# Crystals of space group P6/mmm that contain boron, calculated elastic constant C11, elastic constant C44, mean nearest-neighbour distance and elastic constant C12

Below are 10 crystals of space group P6/mmm that contain boron with their elastic constant C11, elastic constant C44, mean nearest-neighbour distance and elastic constant C12. All values were calculated with PET-MAD-S 1.6 using UPET.

| crystal | C11 (GPa) | C44 (GPa) | mean nearest-neighbour distance (Å) | C12 (GPa) |
|---|---|---|---|---|
| HfB2 | 457.8 | 223 | 2.036 | 3 |
| Zr3NbB8 | 437.3 | 226 | 2.045 | 15 |
| MgTiB4 | 429.0 | 105 | 1.978 | 21 |
| NbB2 | 430.4 | 196 | 2.009 | 73 |
| MoB2 | 463.4 | 144 | 1.967 | 89 |
| LaAg3B2 | 159.9 | 60 | 2.491 | 89 |
| VB2 | 622.0 | 216 | 1.909 | 106 |
| TaB2 | 501.6 | 252 | 1.999 | 106 |
| ThLaRu6B4 | 372.8 | 98 | 2.347 | 170 |
| LaRu3B2 | 311.3 | 82 | 2.349 | 176 |

On the whole, as mean nearest-neighbour distance rises, elastic constant C11 falls, with some departures. The tendency fails for HfB2 and MgTiB4. Although HfB2 has the larger mean nearest-neighbour distance (2.036 Å against 1.978 Å), its elastic constant C11 is higher (457.8 GPa against 429.0 GPa). In the series VB2 1.909 Å, NbB2 2.009 Å, TaB2 1.999 Å, the mean nearest-neighbour distance shows no steady trend down the group. The largest mean nearest-neighbour distance in the table belongs to LaAg3B2 (2.491 Å), the smallest to VB2 (1.909 Å).